Crystals of space group P-3m1: maximum zone-centre phonon frequency without LO shift and mean nearest-neighbour distance

This section reports maximum zone-centre phonon frequency without LO shift and mean nearest-neighbour distance of 10 crystals of space group P-3m1, computed with PBE in Quantum ESPRESSO 7.5.

| crystal | max. phonon at Γ, no LO shift (cm⁻¹) | mean nearest-neighbour distance (Å) |
|---|---|---|
| CsLiI2 | 209.38 | 3.323 |
| CaMg2Sb2 | 240.30 | 2.948 |
| MgBe2P2 | 515.81 | 2.302 |
| KAu3O2 | 517.11 | 2.331 |
| NaAu3Se2 | 234.30 | 2.676 |
| Hf2CN | 699.05 | 2.296 |
| Mg2CdAs2 | 260.28 | 2.718 |
| Rb2LiFeF6 | 551.12 | 2.189 |
| CaAl2Si2 | 375.12 | 2.619 |
| HfTi2N3 | 552.89 | 2.166 |

The maximum zone-centre phonon frequency without LO shift and the mean nearest-neighbour distance broadly move in opposite directions: a higher maximum zone-centre phonon frequency without LO shift usually comes with a smaller mean nearest-neighbour distance. CaMg2Sb2 and NaAu3Se2 do not follow this tendency. CaMg2Sb2 has the higher maximum zone-centre phonon frequency without LO shift (240.30 cm⁻¹ against 234.30 cm⁻¹), but its mean nearest-neighbour distance (2.948 Å) is larger than that of NaAu3Se2 (2.676 Å). The highest maximum zone-centre phonon frequency without LO shift in the table belongs to Hf2CN (699.05 cm⁻¹), the lowest to CsLiI2 (209.38 cm⁻¹).